Calculated mean nearest-neighbour distance, shear modulus and minimum optical phonon frequency for crystals that contain palladium

For 18 crystals that contain palladium, we compute the mean nearest-neighbour distance, shear modulus and minimum optical phonon frequency with SevenNet-l3i5, using SevenNet, and collect the results in the table below. We obtain the mean atomic mass from the formula, not from the calculations.

```
crystal      structure  mean nearest-neighbour distance (Å)  mean atomic mass (u)  shear modulus (GPa)  min. optical phonon at Γ (cm⁻¹)
MnPd9Pt2         P-3m1                                2.780                   117                59.29                               72
Pd3Pt3Si2         Pmmm                                2.723                   120                49.07                             -118
CaLaPd4As4        C2/m                                2.689                    90                11.99                               17
MgZnPd            Imma                                2.688                    65                33.07                               43
Co2PdPt           P4mm                                2.661                   105                76.50                               34
NiCuAgPd            Cm                                2.653                    84                45.60                               91
NiPdTe4           C2/m                                2.613                   113                15.71                               45
FeCoNiPd          P2/m                                2.575                    70                65.95                              -65
Ni3Pd3Si2         Pmmm                                2.540                    69                56.70                               49
Pd6Si5Ge          P4mm                                2.488                    71                13.45                               30
Fe3CoNiPd         Amm2                                2.488                    65                58.30                              103
Ti3CoPd2Ge3       Amm2                                2.486                    70                52.00                               78
NiPdGe           P-62m                                2.457                    79                31.83                               74
CoPdGe           P-62m                                2.432                    79                36.81                               70
NiPdSiGe        Pmn2_1                                2.402                    66                33.54                               78
CoPdSi2         Pmc2_1                                2.332                    55                41.56                               76
NiPdSi2         P2_1/m                                2.332                    55                33.71                               94
BaPd4O8           R-3m                                2.116                    53                31.41                               60
```

In this table, the shear modulus and the mean nearest-neighbour distance show no clear relation. Co2PdPt has the highest shear modulus in the table (76.50 GPa), and CaLaPd4As4 has the lowest shear modulus (11.99 GPa). Averaged over the 3 crystals that contain platinum, the shear modulus is 61.62 GPa. For the remaining crystals, the mean is 37.44 GPa.

A minus sign in front of a phonon frequency in this table marks an imaginary frequency, and this means the structure is not stable in this form.